Point defects in crystals that contain sulfur: calculated change in volume per atom, maximum gap near the Fermi level and maximum atomic spin moment

We calculated the change in volume per atom, maximum gap near the Fermi level and maximum atomic spin moment of 9 point defects in crystals that contain sulfur with PBEsol in GPAW. The results are collected in the table.

```
crystal    crystal structure                      defect  change in volume (%)  max. gap near the Fermi level (eV)  max. spin moment of an atom (μB)
Li2S            antifluorite  Cd-doped, cell of 48 atoms                   2.5                               2.784                              0.15
RbLiS                 P4/nmm  Sb-doped, cell of 24 atoms                   5.5                               1.828                              0.25
Ga2CdS4                  I-4  Sb-doped, cell of 35 atoms                   2.6                               1.180                              0.22
SiGeS4                   I-4  Cl-doped, cell of 30 atoms                   2.3                               1.005                              0.17
Cs6ZnSnS6                 Cm  Cl-doped, cell of 28 atoms                   0.7                               0.855                              0.17
K2MnS2                  Ibam                    12.5% Ba                  -1.4                               0.617                              3.92
Ge2Se3S                   C2   V-doped, cell of 36 atoms                  -0.6                               0.555                              0.83
Cd2SeS                 P-4m2                      25% Mn                  -4.1                               0.320                              4.08
FeS2                    Pa-3                     12.5% P                   1.1                               0.216                              0.31
```

The maximum atomic spin moment ranges from 0.15 μB for Cd-doped Li2S to 4.08 μB for Cd2SeS with 25% Mn. The maximum atomic spin moment and the maximum gap near the Fermi level tend to run in opposite directions: a larger maximum atomic spin moment usually comes with a smaller maximum gap near the Fermi level. The tendency fails for Sb-doped RbLiS and Cl-doped Cs6ZnSnS6. Although Sb-doped RbLiS has the larger maximum atomic spin moment, 0.25 μB against 0.17 μB, its maximum gap near the Fermi level of 1.828 eV is larger than the 0.855 eV of Cl-doped Cs6ZnSnS6.